Each row holds one of 8 crystals of space group P-6m2 that contain lead, together with its elastic constant C33, volume per atom and Poisson's ratio. The values come from PET-OMat-S calculations run in UPET.

```
crystal      C33 (GPa)  volume per atom (Å³)  Poisson's ratio
Mn2PbSb           78.9                21.623           0.2665
Fe12SnPbBi2      183.7                15.088           0.2799
ZnPd4Pb          203.2                16.792           0.4199
Ti4AlPbC2        248.6                14.930           0.2105
Ge3Pb             80.8                28.496           0.2949
MgPb3             55.3                29.897           0.4430
ZnCo4Pb          232.9                13.593           0.3939
ZnNi4Pb          251.9                13.489           0.4058
```

On the whole, volume per atom and elastic constant C33 move in opposite directions: where the volume per atom is larger, the elastic constant C33 tends to be lower. Not every pair follows this. ZnPd4Pb has a larger volume per atom than Fe12SnPbBi2, 16.792 Å³ against 15.088 Å³, yet its elastic constant C33 is higher: 203.2 GPa against 183.7 GPa. Of all entries, ZnNi4Pb has the highest elastic constant C33 (251.9 GPa) and MgPb3 the lowest (55.3 GPa). Averaged over the 3 crystals that contain zinc, the elastic constant C33 is 229.3 GPa, against 129.5 GPa for the rest.